We calculated the formation energy, mean nearest-neighbour distance and effective hole mass of 11 crystals that contain molybdenum with r2SCAN+D3(BJ), using VASP 6.6.1. The results are given in the table. Unlike the other columns, the mean atomic mass comes from the formula, not from the calculations.

| crystal | mean atomic mass (u) | formation energy (eV/atom) | mean nearest-neighbour distance (Å) | hole mass (mₑ) |
|---|---|---|---|---|
| WMoS4 (Pmmn) | 68.01 | -1.0206 | 2.400 | 0.7 |
| WMo3S8 (Imm2) | 60.68 | -1.0382 | 2.400 | 0.7 |
| W2Mo2SeS7 (Pm) | 71.91 | -0.9776 | 2.410 | 0.7 |
| MoSeS (P-3m1) | 68.99 | -0.8941 | 2.445 | 0.8 |
| WMoSe2S2 (P-6m2) | 83.64 | -0.8223 | 2.467 | 0.8 |
| W2Mo2TeSe4S3 (Pm) | 91.60 | -0.7344 | 2.468 | 0.9 |
| W3MoTe2Se5S (Pm) | 110.80 | -0.5404 | 2.528 | 1.0 |
| W2Mo2Te5S3 (Pm) | 107.81 | -0.4599 | 2.533 | 1.8 |
| WMoTeSe3 (C2/m) | 107.38 | -0.5516 | 2.559 | 1.1 |
| WMo2Te3Se3 (Cm) | 110.61 | -0.4448 | 2.595 | 1.2 |
| MoTeSe (P-6m2) | 100.84 | -0.4984 | 2.625 | 1.0 |

Crystals with a larger effective hole mass mostly have a higher formation energy as well. For WMoTeSe3 and MoTeSe the order is not as expected. WMoTeSe3 has a larger effective hole mass (1.1 mₑ against 1.0 mₑ) and a lower formation energy (-0.5516 eV/atom against -0.4984 eV/atom). Averaged over the 6 crystals that contain tellurium, the effective hole mass is 1.2 mₑ. The other crystals average 0.7 mₑ. Whether every crystal here can be made is not shown by calculations of this kind. Some of them exist only on paper.